Minimum direct gaps for a set of crystals that contain zinc

We calculate the minimum direct gaps of 10 crystals that contain zinc. We use LMBJ and run the calculations in VASP. The table below shows the results. All structures are first relaxed with r2SCAN. Only then do we compute the values. The formula fixes the mean atomic mass. The calculations do not produce it.

<table>
<tr><th>crystal</th><th>structure</th><th>minimum direct gap (eV)</th><th>mean atomic mass (u)</th></tr>
<tr><td>LiZnP</td><td>half-Heusler</td><td>2.7</td><td>34.4</td></tr>
<tr><td>ZnBeS2</td><td>Pmc2_1</td><td>4.7</td><td>34.6</td></tr>
<tr><td>MgZn3O4</td><td>P-4m2</td><td>3.2</td><td>35.6</td></tr>
<tr><td>MgZn3O4</td><td>R-3m</td><td>3.7</td><td>35.6</td></tr>
<tr><td>SrZn2O3</td><td>Immm</td><td>3.9</td><td>44.4</td></tr>
<tr><td>Zn3CdO4</td><td>R-3m</td><td>2.2</td><td>46.6</td></tr>
<tr><td>ZnCd3S4</td><td>P3m1</td><td>2.8</td><td>66.4</td></tr>
<tr><td>BaSrZnP2</td><td>Cmc2_1</td><td>1.5</td><td>70.5</td></tr>
<tr><td>ZnCd3Se4</td><td>P3m1</td><td>2.0</td><td>89.8</td></tr>
<tr><td>ZnCd3Te4</td><td>P3m1</td><td>1.8</td><td>114.1</td></tr>
</table>

Crystals with a larger minimum direct gap mostly have a lower mean atomic mass. An exception is SrZn2O3 against LiZnP. Its minimum direct gap is larger (3.9 eV against 2.7 eV), yet its mean atomic mass is higher (44.4 u against 34.4 u). BaSrZnP2 shows the smallest minimum direct gap, 1.5 eV. ZnBeS2 shows the largest, 4.7 eV.